# Crystals of space group Cm compared by lattice parameter a and density

This table gives calculated values of the lattice parameter a and density for 6 crystals of space group Cm, obtained with HSEsol in the unnamed code. The mean atomic mass follows from the formula of each crystal and therefore does not depend on the calculations.

```
crystal     mean atomic mass (u)   a (Å)  density (g/cm³)
ZnGaCuS3                      49  6.5129            4.369
GaCdCuS3                      57  6.7037            4.668
TiW2CN2                       76  7.4255           12.954
NbW2CN2                       83  7.5234           13.651
Cu4SiGeTe6                    93  7.2387            6.027
TaW2CN2                       98  7.5242           16.033
```

Sorted by lattice parameter a, the crystals appear in exactly the same order as when sorted by density.